**Crystals that contain selenium compared by band gaps**

We use GPAW to calculate, with PBEsol, the band gaps of 13 crystals that contain selenium. The table collects the results. Before these calculations, we relax the crystal structures with r2SCAN+rVV10. The formula gives the mean atomic mass directly, independent of the calculations.

<table>
<tr><th>crystal</th><th>structure</th><th>mean atomic mass (u)</th><th>band gap (eV)</th></tr>
<tr><td>W3Te4Se2</td><td>P3m1</td><td>135.5</td><td>0.43</td></tr>
<tr><td>ReSnTe2Se2</td><td>Pm</td><td>119.7</td><td>0.00</td></tr>
<tr><td>AgPbSeBr</td><td>P4/nmm</td><td>118.5</td><td>0.00</td></tr>
<tr><td>HfPdSe4</td><td>P2/m</td><td>100.1</td><td>0.00</td></tr>
<tr><td>VMo3Te4Se4</td><td>Cm</td><td>97.1</td><td>0.00</td></tr>
<tr><td>Ge3PbSe4</td><td>Pm</td><td>92.6</td><td>0.60</td></tr>
<tr><td>ReMo3Se8</td><td>Pmm2</td><td>92.2</td><td>0.00</td></tr>
<tr><td>GeSnSe2</td><td>Pmc2_1</td><td>87.3</td><td>0.62</td></tr>
<tr><td>GeSnSe2</td><td>Pmn2_1</td><td>87.3</td><td>0.48</td></tr>
<tr><td>GeSnSe2</td><td>P2_1/m</td><td>87.3</td><td>0.54</td></tr>
<tr><td>Ge4Te2SeS</td><td>Pm</td><td>82.1</td><td>0.40</td></tr>
<tr><td>Ge4Se3S</td><td>Pm</td><td>69.9</td><td>0.86</td></tr>
<tr><td>Ge2SeS</td><td>P2_1/c</td><td>64.1</td><td>0.86</td></tr>
</table>

On the whole, the crystals with the larger band gap have the lower mean atomic mass. The tendency fails for W3Te4Se2 against VMo3Te4Se4: the band gap of W3Te4Se2 is larger (0.43 eV versus 0.00 eV), and still its mean atomic mass is higher (135.5 u versus 97.1 u). The mean band gap comes to 0.62 eV for the 7 crystals that contain germanium, against 0.07 eV for the rest.